Minimum direct gap and effective electron mass of crystals that contain strontium

The entries in the table are the minimum direct gap and effective electron mass of 6 crystals that contain strontium, computed with GLLB-SC in GPAW 26.7.0. The geometries entering these calculations come from an earlier relaxation with HSE06. Unlike the other columns, the mean atomic mass needs no calculation. It is fixed by the formula alone.

```
crystal          structure  mean atomic mass (u)  minimum direct gap (eV)  electron mass (mₑ)
SrHfO3              I4/mcm                  62.8                     7.23                0.69
SrSnO3    cubic perovskite                  50.9                     4.31                0.26
SrSnO3                Imma                  50.9                     4.07                0.34
SrSe             CsCl type                  83.3                     3.25                0.42
SrCa2AsN            P4/mmm                  51.3                     1.75                0.24
SrCa2SbN            P4/mmm                  60.7                     1.57                0.25
```

The effective electron mass ranges from 0.24 mₑ for SrCa2AsN to 0.69 mₑ for SrHfO3. Crystals with a larger minimum direct gap tend to have a larger effective electron mass as well, although the trend is not without exceptions. SrSnO3 (cubic perovskite) and SrSe show that the rule can fail. The minimum direct gap is larger for SrSnO3 (cubic perovskite) (4.31 eV) than for SrSe (3.25 eV), whereas the effective electron mass is smaller for SrSnO3 (cubic perovskite) (0.26 mₑ) than for SrSe (0.42 mₑ).